# Computed density of states near the Fermi level and mean nearest-neighbour distance for a set of crystals that contain molybdenum

The table lists the density of states near the Fermi level and mean nearest-neighbour distance of 14 crystals that contain molybdenum, calculated with LDA in Quantum ESPRESSO.

| crystal | structure | DOS within 0.2 eV of the Fermi level (states/eV per atom) | mean nearest-neighbour distance (Å) |
|---|---|---|---|
| MoC | P6_3/mmc | 0.348 | 2.168 |
| VMo2N3 | P-6m2 | 0.476 | 2.101 |
| Hf2Mo2C3N | R3m | 0.331 | 2.186 |
| TiMo7 | C2/m | 0.494 | 2.673 |
| ReMoP2 | P-3m1 | 0.444 | 2.412 |
| WMo4 | Fmmm | 0.598 | 2.697 |
| WMo4 | I4/m | 0.570 | 2.696 |
| PtMo3 | Pm-3n | 0.989 | 2.538 |
| MoP | Pnma | 0.501 | 2.434 |
| WMo2 | Fmmm | 0.542 | 2.699 |
| NbMo | R-3m | 0.828 | 2.735 |
| CaMoSe2Cl | I-4m2 | 0.558 | 2.518 |
| TaAlWMo | F-43m | 1.022 | 2.716 |
| ReMoSe2C2 | P2/m | 0.382 | 2.163 |

Where the density of states near the Fermi level is higher, the mean nearest-neighbour distance is usually larger too, although the relation is not strict. PtMo3 and WMo2 run against this trend. The density of states near the Fermi level of PtMo3 is higher (0.989 states/eV per atom versus 0.542 states/eV per atom), while its mean nearest-neighbour distance is smaller (2.538 Å versus 2.699 Å). VMo2N3 and Hf2Mo2C3N also run against the trend: VMo2N3 has the higher density of states near the Fermi level (0.476 states/eV per atom against 0.331 states/eV per atom), yet its mean nearest-neighbour distance of 2.101 Å is smaller than that of Hf2Mo2C3N (2.186 Å).